The table lists elastic constant C44 and longitudinal speed of sound for 8 crystals of space group R3m, calculated with MACE-MPA-0 in MACE.

| crystal | C44 (GPa) | longitudinal speed of sound (km/s) |
|---|---|---|
| HfTaVC2 | 65.80 | 5.504 |
| Zr2Ti2MoC5 | 186.11 | 8.684 |
| TiWSiC | 62.23 | 5.738 |
| CdSnTeS | 6.28 | 2.663 |
| MgZn4SeS4 | 23.09 | 5.135 |
| CuAgIBr | 6.69 | 2.907 |
| AlInSbN | 28.43 | 4.131 |
| Al4AsP3 | 36.97 | 7.459 |

The elastic constant C44 and the longitudinal speed of sound tend to rise together: a higher elastic constant C44 mostly comes with a higher longitudinal speed of sound. Compare HfTaVC2 and Al4AsP3: the elastic constant C44 is higher for HfTaVC2 (65.80 GPa, against 36.97 GPa), but the longitudinal speed of sound is lower (5.504 km/s, against 7.459 km/s).

Some of these crystals exist only on paper. Calculations like these do not tell whether all of them can be made.